**Transverse speed of sound and longitudinal speed of sound of crystals that contain carbon**

Here we look at 9 crystals that contain carbon. For each one, the transverse speed of sound and longitudinal speed of sound were computed with MACE-MPA-0, using MACE 0.3.16, and the results are collected in the table.

```json
[
  {"crystal": "HfWSnC", "structure": "R3m", "transverse speed of sound (km/s)": 2.2, "longitudinal speed of sound (km/s)": 4.3},
  {"crystal": "CaIn2C2", "structure": "P2/m", "transverse speed of sound (km/s)": 2.3, "longitudinal speed of sound (km/s)": 4.4},
  {"crystal": "GeSn3C2", "structure": "Imm2", "transverse speed of sound (km/s)": 2.4, "longitudinal speed of sound (km/s)": 4.7},
  {"crystal": "Si5Sn2C", "structure": "Cmm2", "transverse speed of sound (km/s)": 2.5, "longitudinal speed of sound (km/s)": 5.0},
  {"crystal": "ZnNi3C", "structure": "Pm-3m", "transverse speed of sound (km/s)": 3.0, "longitudinal speed of sound (km/s)": 5.9},
  {"crystal": "TaW2CN2", "structure": "Amm2", "transverse speed of sound (km/s)": 3.2, "longitudinal speed of sound (km/s)": 6.2},
  {"crystal": "TaCrAlC", "structure": "P6_3mc", "transverse speed of sound (km/s)": 3.7, "longitudinal speed of sound (km/s)": 6.3},
  {"crystal": "TiCr2WC2", "structure": "P4mm", "transverse speed of sound (km/s)": 4.0, "longitudinal speed of sound (km/s)": 7.2},
  {"crystal": "CaAl2C2", "structure": "P2/m", "transverse speed of sound (km/s)": 4.5, "longitudinal speed of sound (km/s)": 8.1}
]
```

Scanning the transverse speed of sound column, you will find the largest value for CaAl2C2, at 4.5 km/s, and the smallest for HfWSnC, at 2.2 km/s. In this table, transverse speed of sound and longitudinal speed of sound put the crystals in identical order. If we take only the crystals that contain tin, there are 3 of them, and their mean transverse speed of sound is 2.4 km/s. The remaining ones come to 3.5 km/s.